The table below lists outward shift of the neighbours, maximum shift of a host atom and defect formation energy for 8 ruthenium vacancies, all calculated with PBEsol in GPAW.

| crystal | crystal structure | defect | mean outward shift of neighbours (Å) | max. shift of a host atom (Å) | defect formation energy (eV) |
|---|---|---|---|---|---|
| Fe7Ru | Im-3m | Ru vacancy, cell of 31 atoms | -0.1 | 0.1 | 1.805 |
| FeRu2Sn | Heusler | Ru vacancy, cell of 31 atoms | -0.1 | 0.2 | 0.495 |
| NiRuGe4 | R-3m | Ru vacancy, cell of 23 atoms | -0.1 | 0.1 | 0.949 |
| TiRu | CsCl type | Ru vacancy, cell of 31 atoms | -0.1 | 0.1 | 1.310 |
| Ru4Si3Ge | R3 | Ru vacancy (next to 1 Ge, 6 Ru and 6 Si), cell of 31 atoms | -0.1 | 0.2 | 1.521 |
| Al2Ru | I4/mmm | Ru vacancy, −0.5% biaxial strain in the (001) plane, cell of 26 atoms | 0.0 | 0.1 | 2.780 |
| RuS2 | Pa-3 | Ru vacancy, cell of 23 atoms | 0.0 | 0.0 | 3.700 |
| RuO2 | P4_2/mnm | Ru vacancy, cell of 23 atoms | 0.2 | 0.2 | -0.537 |

The Ru vacancy in RuS2 comes out with the highest defect formation energy, 3.700 eV. The lowest defect formation energy belongs to the Ru vacancy in RuO2, at -0.537 eV. Roughly speaking, defect formation energy runs against maximum shift of a host atom: a larger maximum shift of a host atom mostly goes with a lower defect formation energy. The Ru vacancy in Ru4Si3Ge and the Ru vacancy in NiRuGe4 don't fit this. The maximum shift of a host atom of the Ru vacancy in Ru4Si3Ge is larger (0.2 Å vs. 0.1 Å), but its defect formation energy of 1.521 eV is higher than the 0.949 eV of the Ru vacancy in NiRuGe4.

Defect energies are for neutral defects, with atoms exchanged with the pure elements.